This screening covers 14 point defects in crystals that contain selenium. For each crystal, the defect formation energy and outward shift of the neighbours were computed at the SevenNet-l3i5+D3(BJ) level using SevenNet.

```json
[
  {"crystal": "Sn4SeS7", "crystal structure": "Cm", "defect": "Se-on-Sn antisite (site 4 of 4), cell of 24 atoms", "defect formation energy (eV)": 2.5, "mean outward shift of neighbours (Å)": -0.01},
  {"crystal": "MgZn6Te2Se5", "crystal structure": "R3m", "defect": "Zn vacancy (site 2 of 6), cell of 41 atoms", "defect formation energy (eV)": 1.3, "mean outward shift of neighbours (Å)": -0.33},
  {"crystal": "Mo4Se5S3", "crystal structure": "Cm", "defect": "Se-on-S antisite (site 1 of 3), cell of 24 atoms", "defect formation energy (eV)": 0.5, "mean outward shift of neighbours (Å)": 0.02},
  {"crystal": "Cd2PbTe2Se", "crystal structure": "Cm", "defect": "Cd vacancy (site 4 of 4), cell of 35 atoms", "defect formation energy (eV)": 1.1, "mean outward shift of neighbours (Å)": -0.20},
  {"crystal": "NaLiY2Se4", "crystal structure": "C2/m", "defect": "Li vacancy, cell of 31 atoms", "defect formation energy (eV)": 2.4, "mean outward shift of neighbours (Å)": 0.04},
  {"crystal": "Ga3InTe2Se2", "crystal structure": "P3m1", "defect": "Te vacancy (site 1 of 2), cell of 31 atoms", "defect formation energy (eV)": 2.2, "mean outward shift of neighbours (Å)": -0.36},
  {"crystal": "Sb4Se3S3", "crystal structure": "P2_1/m", "defect": "Sb vacancy (next to 3 S and 3 Se), cell of 39 atoms", "defect formation energy (eV)": 1.7, "mean outward shift of neighbours (Å)": 0.03},
  {"crystal": "BiSb3Te4Se2", "crystal structure": "R3m", "defect": "Sb vacancy (site 1 of 3), cell of 29 atoms", "defect formation energy (eV)": 1.1, "mean outward shift of neighbours (Å)": -0.11},
  {"crystal": "GaIn3TeSe3", "crystal structure": "P3m1", "defect": "Se vacancy (site 1 of 3), cell of 31 atoms", "defect formation energy (eV)": 1.9, "mean outward shift of neighbours (Å)": -0.27},
  {"crystal": "WSe2", "crystal structure": "P6_3/mmc", "defect": "W vacancy, +0.8% biaxial strain in the (0001) plane, cell of 23 atoms", "defect formation energy (eV)": 1.3, "mean outward shift of neighbours (Å)": -0.08},
  {"crystal": "In6Se5S", "crystal structure": "Cm", "defect": "In vacancy (site 2 of 6), cell of 35 atoms", "defect formation energy (eV)": 1.7, "mean outward shift of neighbours (Å)": -0.79},
  {"crystal": "Hf2Se3S", "crystal structure": "P3m1", "defect": "Se-on-S antisite, cell of 24 atoms", "defect formation energy (eV)": 0.6, "mean outward shift of neighbours (Å)": 0.04},
  {"crystal": "Ga4TeSe2S", "crystal structure": "P3m1", "defect": "Ga vacancy (site 4 of 4), cell of 31 atoms", "defect formation energy (eV)": 2.2, "mean outward shift of neighbours (Å)": -0.24},
  {"crystal": "ZrSnSe4", "crystal structure": "P-3m1", "defect": "Sn vacancy, cell of 23 atoms", "defect formation energy (eV)": 2.7, "mean outward shift of neighbours (Å)": -0.05}
]
```

Averaged over the 3 crystals that contain indium, the outward shift of the neighbours is −0.47 Å. Averaged over the rest, it is −0.08 Å. Within this set, the outward shift of the neighbours does not follow the defect formation energy in any evident way. Only neutral defects are included. Their energies assume that atoms are exchanged with the pure elements.